For 8 crystals that contain germanium, the minimum direct gaps given here come from HSE06 calculations run in VASP. All crystal structures are those relaxed with PBEsol before the present runs. The mean atomic mass is not a calculated result but follows from the formula.

```
crystal     structure  mean atomic mass (u)  minimum direct gap (eV)
Ge2PbSe3         Immm                  98.2                    0.198
Si3Ge5SnPb         P1                  77.3                    0.984
Ge6TeSe3S2         P1                  72.0                    0.414
Cd4GeS6            Cc                  65.0                    2.513
SiGe3             R3m                  61.5                    1.049
GeSn3O8          Pmmm                  46.4                    2.508
Ge2N2O         Cmc2_1                  37.9                    4.519
SiGeO4          F-43m                  27.5                    6.240
```

A larger minimum direct gap generally goes with a lower mean atomic mass across these crystals. The tendency does not hold for Si3Ge5SnPb and Ge6TeSe3S2. With a larger minimum direct gap (0.984 eV against 0.414 eV), Si3Ge5SnPb still has a higher mean atomic mass (77.3 u against 72.0 u).

Among these crystals, the largest minimum direct gap belongs to SiGeO4 and the smallest minimum direct gap to Ge2PbSe3. The 3 crystals that contain oxygen have a mean minimum direct gap of 4.422 eV, the others one of 1.032 eV.